The table lists outward shift of the neighbours, maximum gap near the Fermi level and defect formation energy for 16 point defects in crystals that contain tellurium, calculated with PBEsol in the unnamed code.

| crystal | crystal structure | defect | mean outward shift of neighbours (Å) | max. gap near the Fermi level (eV) | defect formation energy (eV) |
|---|---|---|---|---|---|
| Cd2TeSe | C222 | Te vacancy, −3.6% biaxial strain in the (110) plane, cell of 31 atoms | -0.6 | 1.020 | 2.36 |
| MgZnTe2 | R3m | Te-on-Zn antisite (site 2 of 2), cell of 32 atoms | 0.3 | 0.425 | 2.33 |
| Zn2BeTeSe2 | P3m1 | Zn-on-Te antisite, cell of 24 atoms | 0.1 | 1.125 | 4.13 |
| Zn4TeSe3 | R3m | Se vacancy (site 2 of 3), cell of 31 atoms | -0.1 | 0.669 | 3.56 |
| ZnBe2Cd3Te6 | P1 | Zn-on-Be antisite (site 2 of 2), cell of 36 atoms | 0.2 | 1.320 | -0.21 |
| ScSbTe2Se | – | Te-on-Sb antisite, sheet, cell of 35 atoms | 0.2 | 0.400 | 1.28 |
| YSiTe3 | – | Si-on-Te antisite, sheet, cell of 40 atoms | 0.0 | 0.406 | 3.19 |
| SrGa2Te2Se2 | Cccm | Ga vacancy, cell of 27 atoms | -0.2 | 1.124 | 2.86 |
| GaInTeSe | – | In vacancy, sheet, cell of 35 atoms | -0.8 | 0.270 | 2.00 |
| MgZn6Te7 | R3m | Te-on-Zn antisite (site 6 of 6), cell of 42 atoms | 0.3 | 0.672 | 2.52 |
| CdTe | zinc blende | Te-on-Cd antisite, cell of 32 atoms | 0.2 | 0.564 | 2.94 |
| LiIn2CuTe4 | I-4 | Li-on-Cu antisite, +2% biaxial strain in the (001) plane, cell of 32 atoms | 0.1 | 0.726 | -1.49 |
| InTe | – | In vacancy, sheet, cell of 35 atoms | -0.8 | 0.917 | 1.42 |
| Sb4Te3S3 | – | S-on-Sb antisite (next to 2 S and 4 Te), sheet, cell of 20 atoms | 0.2 | 0.991 | 1.10 |
| CdAg2GeTe4 | I-4 | Ge-on-Cd antisite, cell of 32 atoms | 0.0 | 0.254 | 1.37 |
| MgZn2Te3 | Cm | Mg vacancy (site 1 of 2), cell of 35 atoms | -0.3 | 1.214 | 3.20 |

The outward shift of the neighbours and the defect formation energy vary largely independently of one another across the table. The mean defect formation energy is 0.64 eV for the 3 crystals that contain indium and 2.36 eV for all other entries. Of all the entries, the Zn-on-Te antisite in Zn2BeTeSe2 reaches the highest defect formation energy and the Li-on-Cu antisite in LiIn2CuTe4 the lowest, with 4.13 eV and -1.49 eV respectively. All defects considered here are neutral. Their energies refer to atoms exchanged with the pure elements.